### Shear modulus, Poisson's ratio, minimum optical phonon frequency and density of crystals that contain silicon

Below are shear modulus, Poisson's ratio, minimum optical phonon frequency and density for 16 crystals that contain silicon. Every value is a calculated result. The calculations used PET-OMat-S and were run in UPET.

| crystal | structure | shear modulus (GPa) | Poisson's ratio | min. optical phonon at Γ (cm⁻¹) | density (g/cm³) |
|---|---|---|---|---|---|
| Li4SiGeSe6 | Cm | 14 | 0.29 | 49.54 | 3.47 |
| Ni2SiGe | P2_1 | 33 | 0.39 | 87.57 | 7.34 |
| Pd2Si | antifluorite | 35 | 0.40 | 184.59 | 8.52 |
| NiPd3Pt2Si3 | Pm | 45 | 0.39 | 53.12 | 11.10 |
| CoNi2Mo2Si4 | P3m1 | 53 | 0.36 | 106.57 | 6.30 |
| Ti2Ta2Si3Ge | Pmm2 | 58 | 0.32 | 77.59 | 8.04 |
| Ti3WSi4 | Pmm2 | 61 | 0.33 | 121.68 | 6.13 |
| ZrNiSi2 | Pmn2_1 | 64 | 0.30 | 105.36 | 5.91 |
| FeCo2Si6 | P-3m1 | 69 | 0.29 | 100.80 | 4.88 |
| TiCo2Si2 | I4/mmm | 75 | 0.31 | 156.14 | 5.73 |
| NbWSi2C4 | P3m1 | 83 | 0.32 | 79.01 | 6.56 |
| ZrV3Si4 | Pm | 85 | 0.27 | 169.07 | 5.14 |
| Ti3Ta3SiGe2 | P-62m | 89 | 0.28 | 108.67 | 9.77 |
| ZrTa2Si6 | C222 | 117 | 0.21 | 104.06 | 7.49 |
| Si9Ge3N16 | P1 | 119 | 0.25 | 148.01 | 3.69 |
| W3Si5Ge | Fmm2 | 151 | 0.21 | 122.01 | 10.11 |

Sorting by Poisson's ratio gives a rough picture of the shear modulus. Crystals with a higher Poisson's ratio mostly have a lower shear modulus. Ti3WSi4 and Li4SiGeSe6 are an example of an exception. Although the Poisson's ratio of Ti3WSi4 is higher, at 0.33 against 0.29, its shear modulus is higher, at 61 GPa against 14 GPa. Of all crystals in the table, W3Si5Ge has the highest shear modulus, with 151 GPa. Li4SiGeSe6 has the lowest, with 14 GPa. Not all of these crystals are known to be makeable. Some exist only on paper, and calculations of this kind do not settle the question.